The following elastic constant C13 and mean nearest-neighbour distance values were obtained from MACE 0.3.16 calculations with MACE-MPA-0. The set comprised 7 crystals of space group I4mm.

<table>
<tr><th>crystal</th><th>C13 (GPa)</th><th>mean nearest-neighbour distance (Å)</th></tr>
<tr><td>Ti2Cu3RuW2</td><td>165</td><td>2.5976</td></tr>
<tr><td>BaPdSiGe2</td><td>44</td><td>2.7231</td></tr>
<tr><td>Sr3HfMoO7</td><td>85</td><td>2.1835</td></tr>
<tr><td>Ba3HfSnO7</td><td>73</td><td>2.2626</td></tr>
<tr><td>LiGdAl3</td><td>45</td><td>2.6178</td></tr>
<tr><td>BaCa3Sb2O</td><td>21</td><td>2.8060</td></tr>
<tr><td>ScNiPtSi2</td><td>145</td><td>2.4300</td></tr>
</table>

- Of all entries, BaCa3Sb2O had the largest mean nearest-neighbour distance (2.8060 Å) and Sr3HfMoO7 the smallest (2.1835 Å).
- In most cases, the crystals with the larger mean nearest-neighbour distance showed the lower elastic constant C13.
- Against the tendency, Ti2Cu3RuW2 shows a larger mean nearest-neighbour distance than Sr3HfMoO7 (2.5976 Å vs. 2.1835 Å), while its elastic constant C13 is higher (165 GPa vs. 85 GPa).